**Calculated density and mean nearest-neighbour distance for crystals that contain rhenium**

This table holds the density and mean nearest-neighbour distance of 8 crystals that contain rhenium. The numbers come from PBE+D3(BJ) calculations run in VASP 6.6.1. No calculation is needed for the mean atomic mass. The formula gives it.

| crystal | structure | density (g/cm³) | mean atomic mass (u) | mean nearest-neighbour distance (Å) |
|---|---|---|---|---|
| Nb2ReMoS8 | Pmm2 | 5.666 | 60.4 | 2.41 |
| ReMoSeS3 | P3m1 | 7.088 | 76.2 | 2.42 |
| Re2Mo2Se3S5 | Pm | 7.436 | 80.1 | 2.42 |
| Re3S4Cl | P-1 | 7.442 | 90.3 | 2.38 |
| Re2SeS3 | Cm | 8.455 | 91.3 | 2.41 |
| TiReSe4 | P2_1/m | 7.510 | 91.7 | 2.51 |
| ReMo3Te4S4 | Pm | 7.559 | 92.7 | 2.50 |
| ReTeSe | R3m | 10.136 | 130.9 | 2.58 |

Of all crystals in the table, ReTeSe has the highest density (10.136 g/cm³). Nb2ReMoS8 has the lowest density (5.666 g/cm³). Compare the density and mean atomic mass columns. Mostly, where the density is higher, the mean atomic mass is higher too. Not all crystals follow it. Re2SeS3 has a higher density than TiReSe4, 8.455 g/cm³ versus 7.510 g/cm³. Its mean atomic mass, however, is lower: 91.3 u versus 91.7 u. TiReSe4 is less dense than Re2SeS3 because its atoms take up more room (20.27 Å³ against 17.92 Å³). This outweighs their higher mass. Density is mean atomic mass divided by volume per atom.